For 13 films with (11-20) faces, the ionisation energy, band gap and electron affinity were calculated with PBE+D4 using VASP and are given below. The geometries were taken from an earlier relaxation with PBE.

| crystal | crystal structure | film | ionisation energy (eV) | band gap (eV) | electron affinity (eV) |
|---|---|---|---|---|---|
| Sr2AgAuBi2(11-20) | P-6m2 | 9.8 Å | 3.82 | 0.26 | 3.6 |
| Cd2SeS(11-20) | R-3m | 7.9 Å | 5.17 | 0.27 | 4.9 |
| In2TeC(11-20) | R3m | 6.0 Å | 4.64 | 0.29 | 4.3 |
| Al2Ga2InSb5(11-20) | R3m | 8.9 Å | 4.69 | 0.75 | 3.9 |
| In2SbP(11-20) | – | 9 Å, Sb at the surface | 4.85 | 0.85 | 4.0 |
| Al2CuAgO4(11-20) | P-6m2 | 4.4 Å | 4.61 | 0.96 | 3.6 |
| Al5As3P2(11-20) | R3m | 8.0 Å | 5.50 | 1.24 | 4.3 |
| GaInSbAs(11-20) | P3m1 | 4.4 Å | 5.19 | 1.55 | 3.6 |
| CdS(11-20) | wurtzite | 8.4 Å | 6.13 | 1.85 | 4.3 |
| Zn3Se2S(11-20) | P3m1 | 8.0 Å | 5.83 | 2.02 | 3.8 |
| CsRbI2(11-20) | R-3m | 13.5 Å | 5.14 | 3.36 | 1.8 |
| K2BrCl(11-20) | R-3m | 9.2 Å | 5.66 | 4.00 | 1.7 |
| CsMgCl3(11-20) | P6_3/mmc | 14.9 Å | 6.77 | 4.69 | 2.1 |

The highest ionisation energy belongs to CsMgCl3(11-20) (6.77 eV). The lowest belongs to Sr2AgAuBi2(11-20) (3.82 eV). As a tendency, the ionisation energy is higher for the crystals with a larger band gap. The tendency fails for Al2CuAgO4(11-20) and Cd2SeS(11-20). Although Al2CuAgO4(11-20) has the larger band gap, 0.96 eV against 0.27 eV, its ionisation energy of 4.61 eV is lower than the 5.17 eV of Cd2SeS(11-20). The comparison of CsRbI2(11-20) with Al5As3P2(11-20) likewise departs from the trend: with a larger band gap of 3.36 eV against 1.24 eV, CsRbI2(11-20) still has a lower ionisation energy, 5.14 eV compared with 5.50 eV.